I ran PBEsol calculations in Quantum ESPRESSO for 18 crystals that contain zirconium and collected their net spin moments per atom in the table below. I did not relax the structures in this step. They had been relaxed with PBE beforehand. The mean atomic mass in the table is not a calculated result. It follows directly from the chemical formula.

```
crystal       structure  mean atomic mass (u)  net moment per atom (μB)
ZrCrN2           P4/mmm                 42.81                     0.729
Zr2FeCo3           R-3m                 69.18                     0.534
ZrCrF6            Fm-3m                 32.15                     0.500
ZrTiCrN3           Imm2                 38.85                     0.362
ZrHfTi2Cr2N6         C2                 46.12                     0.358
ZrHfMo2O8          C222                 49.13                     0.298
ZrNiF6            Fm-3m                 32.99                     0.250
Zr2VN3           I4/mmm                 45.90                     0.211
Sr2ZrRuO6          I4/m                 46.35                     0.200
ZrRuPb2O6           R3m                 70.27                     0.200
Sr2ZrRuO6          C2/m                 46.35                     0.200
ZrRuPb2O6          C2/m                 70.27                     0.199
ZrTi6CrC4         P-6m2                 39.87                     0.193
Zr2HfVN4           P4mm                 58.49                     0.189
ZrTi2PbO6           R32                 49.02                     0.173
ZrHfV2O8           C222                 41.63                     0.166
Zr2Co3Os           R-3m                 91.58                     0.157
ZrTiNbO6           P3m1                 36.44                     0.111
```

Of all entries, ZrCrN2 shows the largest net spin moment per atom (0.729 μB), while ZrTiNbO6 shows the smallest net spin moment per atom (0.111 μB). There is no consistent pattern linking net spin moment per atom to mean atomic mass among these entries.